## Exercise: comparing net spin moments per atom across crystals that contain gold

Using PBE as implemented in GPAW, the net spin moments per atom were calculated for 17 crystals that contain gold. The results are shown below. A relaxation with PBEsol preceded these calculations and provided the crystal structures. The mean atomic mass is taken from the formula, not computed in the calculations.

```
crystal       structure  net moment per atom (μB)  mean atomic mass (u)
FeCo2Ni4Au         Pmm2                     1.038                    76
FeCoAu             Pmm2                     1.505                   104
KMnAuS2           I-4m2                     1.000                    71
MnInNiAu          P-43m                     0.989                   106
MnZn2Au          P4/mmm                     0.652                    96
MnAl5Co2AuPt         Pm                     0.129                    70
Ni2Au              Immm                     0.331                   105
LiMnBe3Au3           R3                     0.000                    85
Mn2AgAuAs2        P-4m2                     1.161                    94
Co7Au2Sn3          P3m1                     0.706                    97
MnBe3AgAu3           R3                     0.000                    98
CoAu             P4/mmm                     0.861                   128
MnBe3CdAu3           R3                     0.000                    98
Ni2Au            I4/mmm                     0.333                   105
AlFe3AuB7            Pm                     0.010                    39
CoCuAu2            C2/m                     0.435                   129
MnFeAu2            Pmmm                     0.000                   126
```

A mean net spin moment per atom of 0.000 μB is found for the 3 crystals that contain beryllium, and one of 0.654 μB for the rest. Knowing the net spin moment per atom of a crystal here tells us little about its mean atomic mass.